The following values of gap between filled and empty levels and defect formation energy were computed for 11 point defects in crystals that contain zirconium. All calculations were performed with PBEsol in Quantum ESPRESSO.

```
crystal     crystal structure                                               defect  gap between filled and empty levels (eV)  defect formation energy (eV)
ZrHfGe2O8                 I-4    Zr-on-Ge antisite (site 2 of 2), cell of 24 atoms                                     4.112                         -4.61
Ba3ZrSn2O9             P4/mmm                  Zr-on-Sn antisite, cell of 30 atoms                                     2.733                         -5.65
Zr2HfTiO8                Immm                  Hf-on-Zr antisite, cell of 36 atoms                                     2.587                         -0.43
Zr3TiO8                 I-42m                    Zr interstitial, cell of 25 atoms                                     0.356                          1.71
ZrHf2TiO8                Cmmm  O vacancy (next to 2 Hf and 1 Ti), cell of 23 atoms                                     0.211                          6.70
Zr3HfS8                    P1                     F interstitial, cell of 25 atoms                                     0.097                         -1.92
ZrSiC2                   P3m1            C vacancy (site 4 of 8), cell of 47 atoms                                     0.084                          1.27
Zr2NiPtSn2                R3m          Sn vacancy (10-fold site), cell of 23 atoms                                     0.000                          4.87
ZrSiO4               I4_1/amd                         Si vacancy, cell of 35 atoms                                     0.000                         15.34
ZrTi3O8                    Cm           Ti vacancy (site 2 of 3), cell of 35 atoms                                     0.000                         15.77
ZrTaS4                      –                  Zr vacancy, sheet, cell of 35 atoms                                     0.000                          5.37
```

The highest defect formation energy in the table is found for the Ti vacancy in ZrTi3O8, at 15.77 eV, and the lowest defect formation energy for the Zr-on-Sn antisite in Ba3ZrSn2O9, at -5.65 eV. A tendency can be seen in the table: where the defect formation energy is higher, the gap between filled and empty levels is usually smaller. Exceptions do occur. For the Zr interstitial in Zr3TiO8, a defect formation energy of 1.71 eV is found together with a gap between filled and empty levels of 0.356 eV, and for the F interstitial in Zr3HfS8, a defect formation energy of -1.92 eV together with a gap between filled and empty levels of 0.097 eV. Thus the Zr interstitial in Zr3TiO8 has the higher defect formation energy, but its gap between filled and empty levels is larger.